Films that contain tungsten: work function, density of states near the Fermi level and surface energy

This screening covers 16 films that contain tungsten. For each crystal, the work function, density of states near the Fermi level and surface energy were computed at the r2SCAN level using VASP 6.6.1.

```
crystal	crystal structure	film	work function (eV)	DOS within 0.2 eV of the Fermi level (states/eV per atom)	surface energy (J/m²)
Cs2WCl6(110)	Fm-3m	10.7 Å	4.24	1.57	0.13
ScWO4(010)	Cmmm	6.9 Å	4.46	0.56	0.76
TiWO4(100)	I-4m2	3.9 Å	3.99	0.36	0.93
IrWO4(010)	Cmmm	10.0 Å	4.60	0.36	1.07
WAs(110)	I4_1md	3.5 Å	4.54	0.83	1.41
NbWO4(100)	Cmmm	3.5 Å	6.01	0.54	1.47
RuWO4(100)	Cmmm	10.2 Å	5.73	0.58	1.82
W6C5(110)	C2/m	8.7 Å	4.30	0.32	2.20
TaW3Si8(001)	C2/m	7.9 Å	4.40	0.42	2.41
CoWP(001)	Pnma	10.0 Å	4.32	0.56	2.54
Ta5RuW4(110)	P4/mmm	9.0 Å	4.78	0.77	3.04
TaWSi(010)	Ima2	9.0 Å	3.96	0.81	3.21
TaW3Mo(010)	Fmm2	6.7 Å	4.86	0.83	3.32
TaW(110)	Cmme	6.6 Å	3.98	1.11	3.47
TaW2Mo2(100)	C2/m	19.4 Å	4.35	0.56	3.66
W6Mo(110)	C2/m	8.7 Å	4.59	0.72	3.73
```

Density of states near the Fermi level and surface energy show no clear relation in this table. The surface energy of W6Mo(110) is the highest in this set, at 3.73 J/m². At the other end, Cs2WCl6(110) has a surface energy of 0.13 J/m².